**Computed net spin moments per atom for a set of crystals that contain iron**

The following table gives 11 crystals that contain iron together with their net spin moments per atom, as obtained from r2SCAN calculations run in VASP. Keep in mind that a different method, PBEsol, was used to relax the crystal structures before these calculations were done. Do not mistake the mean atomic mass for a computed property, because it comes straight from the formula of each crystal.

```
crystal            net moment per atom (μB)  mean atomic mass (u)
FeCoO2 (P3m1)                          1.75                 36.69
Fe3Ge (Fm-3m)                          1.71                 60.04
Mn2Fe3Ni4Pt3 (Pm)                      1.66                 91.45
MgFe2O4 (spinel)                       1.43                 28.57
MnFe2Ni9 (P-3m1)                       1.34                 57.91
SrFeO2 (P4/mmm)                        0.87                 43.87
MnFeBiSbO6 (R3)                        0.76                 53.75
FeIr2Sn3 (Cmmm)                        0.39                132.74
FePdSn4 (I422)                         0.30                106.18
AlFe3AuB7 (Pm)                         0.09                 38.93
MnFeP2O6 (R3m)                         0.00                 26.87
```

At one end of the range is FeCoO2, whose net spin moment per atom is largest in the table at 1.75 μB, and at the other end is MnFeP2O6, whose net spin moment per atom is smallest, at 0.00 μB. There is no obvious tendency connecting mean atomic mass and net spin moment per atom in this table, so one cannot be used to guess the other.